# Crystals of space group Pmm2 that contain arsenic, with calculated lattice parameter a and density

The table below lists the lattice parameter a and density of 9 crystals of space group Pmm2 that contain arsenic, all calculated with PBE in GPAW.

| crystal | a (Å) | density (g/cm³) |
|---|---|---|
| CaMgAsBr | 4.59 | 2.72 |
| AlGaSbAs | 4.23 | 4.55 |
| AlBSbAs | 3.82 | 4.60 |
| GaInAsP | 4.12 | 4.80 |
| Ga2SbAs | 4.24 | 5.19 |
| GaBSbAs | 3.83 | 5.46 |
| Ga4BiAs3 | 4.19 | 5.66 |
| InBSbAs | 3.37 | 5.69 |
| TaNbAsP | 3.38 | 9.39 |

Of all entries, CaMgAsBr shows the largest lattice parameter a (4.59 Å). At the other end stands InBSbAs, with 3.37 Å. There is a general tendency for the density to decrease as the lattice parameter a increases, with some departures from it. A case that does not fit is the comparison of Ga4BiAs3 (lattice parameter a 4.19 Å, density 5.66 g/cm³) with AlBSbAs (lattice parameter a 3.82 Å, density 4.60 g/cm³), where the larger lattice parameter a is accompanied by a higher density.